Overview of band gap on the k-point mesh and net spin moment per atom in crystals that contain rubidium

This table lists the band gap on the k-point mesh and net spin moment per atom of 6 crystals that contain rubidium, as calculated with r2SCAN in VASP 6.6.1. Relaxation of the structures had been done with PBE+U in advance. Gaps under 0.1 eV are given as zero.

| crystal | structure | gap on the k-point mesh (eV) | net moment per atom (μB) |
|---|---|---|---|
| RbNiPO4 | Pna2_1 | 2.0 | 0.286 |
| RbCoW2O8 | C2/m | 0.7 | 0.334 |
| Rb2Zn4Fe2O7 | P4_2/mnm | 0.0 | 0.000 |
| Cs2RbMnO3 | P2_12_12_1 | 0.8 | 0.000 |
| RbCoGe3O8 | C2 | 0.9 | 0.000 |
| Cs2RbCrO3 | P2_1/c | 0.7 | 0.428 |

No clear relation between band gap on the k-point mesh and net spin moment per atom can be seen in this table. Whether every crystal listed here can actually be made is not settled by these calculations. Some are known only on paper.